**Calculated volume per atom and lattice parameter c of crystals of space group P31m that contain arsenic**

This table collects the volume per atom and lattice parameter c of 15 crystals of space group P31m that contain arsenic. The values come from PET-MAD-S 1.6 calculations carried out in UPET 0.3.1. Calculations of this kind do not show whether all of these crystals can be made. Some exist only on paper.

```
crystal        volume per atom (Å³)  c (Å)
B6As2PN3                        9.4  4.964
Ga6AsN5                        12.9  5.396
Sc6AsN5                        15.8  5.349
Ga6As5N                        20.4  6.349
Al6As5P                        22.5  6.556
Al5GaAs6                       22.9  6.599
Ga5InAs6                       23.7  6.686
Al2Ga3InAs6                    23.7  6.686
Ga6SbAs5                       23.8  6.696
Al6Sb2As3P                     24.6  6.755
AlGa3In2As6                    24.7  6.777
Ga5SbAs6                       24.7  6.669
Al6Sb3As2P                     25.7  6.887
Al3Tl3SbAs2P3                  26.2  6.881
In6SbAs2P3                     28.0  7.072
```

No crystal in the table exceeds the lattice parameter c of In6SbAs2P3, which is 7.072 Å. None falls below that of B6As2PN3, which is 4.964 Å. Where the volume per atom is larger, the lattice parameter c is mostly larger too.

The trend does not hold for Ga5SbAs6 against Ga6SbAs5. Although Ga5SbAs6 has a larger volume per atom, 24.7 Å³ compared with 23.8 Å³, its lattice parameter c of 6.669 Å is smaller than the 6.696 Å of Ga6SbAs5. The 4 crystals that contain nitrogen have a mean lattice parameter c of 5.514 Å, against 6.751 Å for the others.